For 9 crystals of space group Cmmm that contain oxygen, the effective hole mass, mean nearest-neighbour distance, formation energy and band gap were calculated with PBE using VASP 6.6.1, and the results are given below. Whether each of these crystals can be made is not shown by such calculations. Some exist only on paper.

| crystal | hole mass (mₑ) | mean nearest-neighbour distance (Å) | formation energy (eV/atom) | band gap (eV) |
|---|---|---|---|---|
| Y2ScTaO7 | 1.61 | 2.099 | -3.253 | 3.149 |
| Y3NbO7 | 1.54 | 2.102 | -3.336 | 2.718 |
| Sc3TaO7 | 0.71 | 2.036 | -3.168 | 2.688 |
| MgNb2O6 | 2.29 | 1.959 | -2.712 | 2.285 |
| SrCaTi2O6 | 1.17 | 2.084 | -3.140 | 1.842 |
| NbGaO4 | 1.85 | 1.992 | -2.307 | 1.590 |
| HfGe3O8 | 1.65 | 1.935 | -2.033 | 1.585 |
| Ti3GeO8 | 2.14 | 1.940 | -2.664 | 1.469 |
| Zr2SiGeO8 | 1.79 | 1.892 | -2.636 | 1.247 |

Y2ScTaO7 has the largest band gap, 3.149 eV, while Zr2SiGeO8 has the smallest, 1.247 eV. Where the band gap is larger, the mean nearest-neighbour distance is mostly larger too. The tendency does not hold for Y2ScTaO7 and Y3NbO7. Although the band gap of Y2ScTaO7, 3.149 eV, is larger than that of Y3NbO7, 2.718 eV, its mean nearest-neighbour distance of 2.099 Å is smaller than the 2.102 Å of Y3NbO7.